We calculated the minimum optical phonon frequency and Young's modulus of 11 crystals that contain scandium. The method was SevenNet-0, and the program was SevenNet. The results fill the table below.

```
crystal      structure  min. optical phonon at Γ (cm⁻¹)  Young's modulus (GPa)
Sc5Zr3Si8           C2                            86.93                 105.90
ScInN2            Pmmn                           107.43                 207.56
NaSc2AgO4         C2/m                            61.19                  99.85
LuScTe2           R-3m                            75.64                  51.50
Sc2GaN3          P-3m1                            98.01                 232.71
ScAuTe2           R-3m                            45.08                  32.17
Sc2AlN3          P-3m1                           151.69                 276.73
Sc8P3I3           C2/m                            50.73                  60.59
Sc2Al3In2N7        R3m                            64.00                 213.93
LuYSc2O6         P-6m2                            45.73                 175.20
ScZrC2            R-3m                           191.03                 299.37
```

ScZrC2 has the highest minimum optical phonon frequency in the table, at 191.03 cm⁻¹. ScAuTe2 has the lowest, at 45.08 cm⁻¹. Crystals with a higher Young's modulus mostly have a higher minimum optical phonon frequency as well. The rule is not strict, though. The tendency does not hold for LuYSc2O6 and LuScTe2. With 175.20 GPa against 51.50 GPa, LuYSc2O6 has the higher Young's modulus, but with 45.73 cm⁻¹ against 75.64 cm⁻¹, its minimum optical phonon frequency is lower.